# Table of formation energy, elastic constant C12, elastic constant C44 and maximum atomic spin moment for crystals that contain chromium

For 9 crystals that contain chromium, the formation energy, elastic constant C12, elastic constant C44 and maximum atomic spin moment were calculated with PBE in VASP 6.6.1 and collected in the table below.

```
crystal             formation energy (eV/atom)  C12 (GPa)  C44 (GPa)  max. spin moment of an atom (μB)
Cr2CN (P4/mmm)                         -0.1313     212.86      106.9                              2.06
TaCrC2 (P4/mmm)                        -0.2156     178.30      144.9                              2.23
TiCrN2 (P4/mmm)                        -1.0938     174.92      126.7                              2.42
HfCrN2 (P4/mmm)                        -1.1118     145.57      124.0                              2.74
Hf3CrN4 (Pm-3m)                        -1.4491     110.87      130.9                              3.03
Cr2CdSe4 (spinel)                      -0.5624      55.04       32.8                              3.00
CrAgS2 (R3m)                           -0.4779      45.37       19.9                              2.89
K2NaCrF6 (Fm-3m)                       -2.8418      21.90       21.3                              2.80
Cs2CrAgCl6 (P-3m1)                     -1.4181       6.42        1.4                              2.87
```

- Crystals with a higher elastic constant C12 tended to have a higher elastic constant C44 as well.
- The tendency did not hold for Cr2CN and Hf3CrN4. With a higher elastic constant C12 (212.86 GPa against 110.87 GPa), Cr2CN nevertheless had the lower elastic constant C44 of the two (106.9 GPa against 130.9 GPa).
- TaCrC2 showed the highest elastic constant C44 in the table (144.9 GPa), while the lowest elastic constant C44, 1.4 GPa, was found for Cs2CrAgCl6.
- For the 4 crystals that contain nitrogen, the mean elastic constant C44 came to 122.1 GPa. The remaining crystals averaged 44.1 GPa.